## Volume per atom and density in crystals of space group P6_3mc

For 10 crystals of space group P6_3mc I computed the volume per atom and density using PBE as implemented in CP2K. The values are collected below.

| crystal | volume per atom (Å³) | density (g/cm³) |
|---|---|---|
| VBC2 | 9.01 | 3.95 |
| NbBC2 | 10.40 | 5.10 |
| TaBC2 | 10.53 | 8.51 |
| TiSiC2 | 11.78 | 3.52 |
| NbSiC2 | 12.46 | 4.83 |
| Li2SO | 12.70 | 2.03 |
| TiAlWC | 13.41 | 8.38 |
| LaNbInC | 20.34 | 7.32 |
| HfSiO4 | 23.13 | 3.24 |
| CdS | 26.18 | 4.58 |

In this set the volume per atom is smallest for VBC2 (9.01 Å³) and largest for CdS (26.18 Å³). There is no clear tendency linking the volume per atom to the density among these crystals.

For the density I divide the mean atomic mass (in u) by the volume per atom (in Å³). The factor 1.6605 converts the result to g/cm³. For the 7 entries that contain carbon, the mean volume per atom comes to 12.56 Å³, compared with 20.67 Å³ for all others. The series VBC2 9.01 Å³, NbBC2 10.40 Å³, TaBC2 10.53 Å³ shows the volume per atom rising with each heavier element of the group.